## Computed elastic constant C11 and formation energy for crystals that contain sodium

We report the calculated elastic constant C11 and formation energy of 11 crystals that contain sodium. All values come from SevenNet-l3i5 runs in SevenNet 0.13.0.

```
crystal             C11 (GPa)  formation energy (eV/atom)
NaScPd6O8 (Pm-3)       217.96                       −1.03
KNaNb2O6 (R3m)         201.21                       −2.42
BaNa4CS (P-6m2)          1.56                        0.09
Na2LiBiO4 (P-6m2)       60.64                       −1.11
NaLaTi2O6 (P4/mmm)     300.25                       −3.04
NaAlS2 (P3m1)           53.71                       −0.99
NaLiAl2S4 (P3m1)        65.77                       −1.06
NaBiTeO (P4/nmm)        87.44                       −0.79
NaLaRu2O6 (P4/mmm)     270.37                       −1.65
NaYPb2O6 (P4/mmm)      201.96                       −1.44
Na2TaNbO6 (R-3)        235.54                       −2.53
```

BaNa4CS has the highest formation energy in the table at 0.09 eV/atom, while NaLaTi2O6 has the lowest at −3.04 eV/atom. A higher elastic constant C11 mostly goes with a lower formation energy. The trend does not hold for NaScPd6O8 and KNaNb2O6. Although the elastic constant C11 of NaScPd6O8 is higher (217.96 GPa versus 201.21 GPa), its formation energy, −1.03 eV/atom, is higher than that of KNaNb2O6, −2.42 eV/atom. NaBiTeO and Na2LiBiO4 break the trend as well: the elastic constant C11 of NaBiTeO is higher (87.44 GPa against 60.64 GPa), while its formation energy is higher (−0.79 eV/atom against −1.11 eV/atom). A mean formation energy of −0.65 eV/atom is found for the 3 crystals that contain sulfur, against −1.75 eV/atom for all others.